**A table of formation energy and band gap for crystals of space group P2_1/c**

Using PBE in ABINIT 10.8.3, we calculated the formation energy and band gap of 6 crystals of space group P2_1/c, and the results are listed below.

<table>
<tr><th>crystal</th><th>formation energy (eV/atom)</th><th>band gap (eV)</th></tr>
<tr><td>HfO2</td><td>-3.480</td><td>4.04</td></tr>
<tr><td>YTaO4</td><td>-3.234</td><td>3.81</td></tr>
<tr><td>Mg3P2O8</td><td>-2.605</td><td>5.17</td></tr>
<tr><td>Mg3As2O8</td><td>-2.001</td><td>3.68</td></tr>
<tr><td>K2SnCl6</td><td>-1.512</td><td>2.83</td></tr>
<tr><td>Mg3N2O8</td><td>-1.150</td><td>5.13</td></tr>
</table>

No clear pattern connects formation energy with band gap across the table. With one element replaced by its heavier group neighbour at each step, the band gap follows no single trend: Mg3N2O8 5.13 eV, Mg3P2O8 5.17 eV, Mg3As2O8 3.68 eV. The largest band gap in the table belongs to Mg3P2O8 (5.17 eV). The smallest band gap belongs to K2SnCl6 (2.83 eV). Of the crystals listed, 3 contain magnesium. Their mean band gap is 4.66 eV, while the others have a mean of 3.56 eV. Band gaps from PBE usually come out smaller than measured ones.